Calculated defect formation energy and density of states near the Fermi level of aluminium vacancies in crystals that contain aluminium

The following 10 aluminium vacancies in crystals that contain aluminium were calculated with PBEsol, using GPAW. For each crystal the table shows the defect formation energy and density of states near the Fermi level.

| crystal | crystal structure | defect | defect formation energy (eV) | DOS within 0.4 eV of the Fermi level (states/eV per atom) |
|---|---|---|---|---|
| AlCu | P4/mmm | Al vacancy, +1.5% biaxial strain in the (001) plane, cell of 31 atoms | 0.195 | 0.275 |
| Al4Cu | Immm | Al vacancy (next to 8 Al and 4 Cu), cell of 34 atoms | 0.463 | 0.388 |
| Al6Ga | C2/m | Al vacancy (next to 12 Al), cell of 34 atoms | 0.770 | 0.406 |
| BaAl4 | I4/mmm | Al vacancy (4-fold site), cell of 24 atoms | 0.965 | 0.333 |
| Al12W | Im-3 | Al vacancy, cell of 25 atoms | 1.811 | 0.425 |
| TiTaAl6 | Cmmm | Al vacancy (site 1 of 3), cell of 31 atoms | 2.346 | 0.431 |
| Al3Pt2 | P-3m1 | Al vacancy (6-fold site), cell of 29 atoms | 2.395 | 0.228 |
| TiAl3 | I4/mmm | Al vacancy (site 2 of 2), cell of 35 atoms | 2.709 | 0.540 |
| TiNbAl6 | C2/m | Al vacancy (next to 8 Al, 1 Nb and 3 Ti), cell of 23 atoms | 2.783 | 0.493 |
| TiTaAl2 | Amm2 | Al vacancy (next to 4 Al, 6 Ta and 2 Ti), cell of 23 atoms | 3.028 | 0.752 |

Crystals with a higher defect formation energy mostly have a higher density of states near the Fermi level as well, though this is a tendency and not a strict rule. The trend does not hold for the Al vacancy in Al3Pt2 and the Al vacancy in Al6Ga. The defect formation energy is 2.395 eV for the Al vacancy in Al3Pt2 and 0.770 eV for the Al vacancy in Al6Ga, while the density of states near the Fermi level is 0.228 states/eV per atom and 0.406 states/eV per atom respectively, so the density of states near the Fermi level of the Al vacancy in Al3Pt2 is lower.

Of all the crystals listed, the Al vacancy in TiTaAl2 has the highest density of states near the Fermi level, at 0.752 states/eV per atom. The lowest value belongs to the Al vacancy in Al3Pt2, at 0.228 states/eV per atom. Of the crystals in the table, 4 contain titanium. Their mean density of states near the Fermi level is 0.554 states/eV per atom, while the others average 0.343 states/eV per atom.

The defect energies given here are for neutral defects, with atoms exchanged with the pure elements.